**Computed work function, mean nearest-neighbour distance and surface energy across films with (11-20) faces that contain silver**

This table collects calculated work function, mean nearest-neighbour distance and surface energy for 10 films with (11-20) faces that contain silver, obtained with PBEsol in VASP 6.6.1.

| crystal | crystal structure | film | work function (eV) | mean nearest-neighbour distance (Å) | surface energy (J/m²) |
|---|---|---|---|---|---|
| CdAg(11-20) | WC type | 7.5 Å | 4.2 | 2.83 | 0.9 |
| Ag3Au(11-20) | R-3m | 4.3 Å | 4.6 | 2.80 | 1.2 |
| InAg(11-20) | WC type | 4.8 Å | 4.4 | 2.79 | 0.7 |
| InAgSn(11-20) | P3m1 | 8.7 Å | 4.2 | 2.79 | 0.5 |
| Ag2PdSn(11-20) | P3m1 | 7.7 Å | 4.2 | 2.68 | 0.8 |
| CuAg(11-20) | R-3m | 6.9 Å | 4.3 | 2.58 | 1.3 |
| AlAgAu(11-20) | R3m | 4.4 Å | 4.7 | 2.55 | 1.2 |
| Ag2F(11-20) | CdI2 type | 4.4 Å | 4.5 | 2.39 | 0.9 |
| BaAgF6(11-20) | R-3m | 3.8 Å | 7.4 | 2.07 | 0.2 |
| CoAgO2(11-20) | R-3m | 4.3 Å | 4.7 | 1.88 | 1.6 |

As a tendency, work function and mean nearest-neighbour distance move in opposite directions across these crystals. The tendency does not hold for Ag3Au(11-20) and Ag2PdSn(11-20). With 4.6 eV against 4.2 eV, Ag3Au(11-20) leads in work function, while its mean nearest-neighbour distance of 2.80 Å is larger than the 2.68 Å of Ag2PdSn(11-20).